## Outward shift of the neighbours and maximum gap near the Fermi level for a set of point defects in crystals that contain germanium

The table lists 9 point defects in crystals that contain germanium. For each one it gives the outward shift of the neighbours and maximum gap near the Fermi level. All values were calculated with LDA in Quantum ESPRESSO.

| crystal | crystal structure | defect | mean outward shift of neighbours (Å) | max. gap near the Fermi level (eV) |
|---|---|---|---|---|
| GeSn3O8 | Immm | O vacancy (site 1 of 3), cell of 23 atoms | -0.1 | 0.9 |
| SiGeSnN4 | P2_1/m | Si-on-Ge antisite, cell of 28 atoms | -0.1 | 1.9 |
| Si4Ge3 | R3m | Si-on-Ge antisite (site 3 of 6), cell of 42 atoms | 0.0 | 0.3 |
| Ge3N4 | P6_3/m | Ge vacancy, cell of 27 atoms | 0.0 | 1.7 |
| Ge2SiN4 | Pm | Ge-on-Si antisite (site 2 of 2), cell of 28 atoms | 0.1 | 3.1 |
| Si3GeO8 | C2 | Ge-on-Si antisite (site 1 of 2), cell of 24 atoms | 0.1 | 4.5 |
| Si2GeN4 | R3m | Ge vacancy (4-fold site), cell of 27 atoms | 0.1 | 2.3 |
| Na4SiGeO6 | Cm | Na vacancy (site 2 of 4), cell of 23 atoms | 0.2 | 3.5 |
| Si5GeN8 | Pm | Si vacancy (site 4 of 5), cell of 27 atoms | 0.4 | 3.8 |

The maximum gap near the Fermi level and the outward shift of the neighbours tend to rise together. Where the maximum gap near the Fermi level is larger, the outward shift of the neighbours is usually larger too. Not every crystal fits. The Si-on-Ge antisite in SiGeSnN4 has a larger maximum gap near the Fermi level than the Si-on-Ge antisite in Si4Ge3, 1.9 eV against 0.3 eV. Yet its outward shift of the neighbours is smaller, -0.1 Å against 0.0 Å. The Ge-on-Si antisite in Si3GeO8 has the largest maximum gap near the Fermi level in the table, at 4.5 eV. The Si-on-Ge antisite in Si4Ge3 has the smallest, at 0.3 eV.